### Table of surface energy and maximum atomic spin moment for films with (110) faces that contain cobalt

Below are surface energy and maximum atomic spin moment of 9 films with (110) faces that contain cobalt. All values were calculated with PBEsol using VASP 6.6.1.

```
crystal        crystal structure    film  surface energy (J/m²)  max. spin moment of an atom (μB)
Fe2CoPt(110)                Pmmm   8.5 Å                    2.2                             2.919
FeCo2Ge(110)             Heusler   6.0 Å                    1.9                             2.865
FeCo3(110)                  Pmmm   6.0 Å                    2.5                             2.682
Fe2CoAu(110)                Pmmm   8.5 Å                    1.9                             2.738
MnFeCo2(110)                P4mm   5.1 Å                    3.2                             3.562
MnFeCoPt(110)               P4mm   6.0 Å                    2.3                             3.801
CoNiB(110)                  Fmmm   7.1 Å                    2.9                             1.185
CoNi2Pd2(110)               I4mm   7.4 Å                    2.2                             1.973
Co4Rh(110)                  I4/m  11.9 Å                    2.9                             1.967
```

The maximum atomic spin moment is largest for MnFeCoPt(110) at 3.801 μB and smallest for CoNiB(110) at 1.185 μB. Maximum atomic spin moment and surface energy look unrelated across these entries. For the remaining entries the mean maximum atomic spin moment is 1.708 μB, against 3.095 μB for the 6 that contain iron.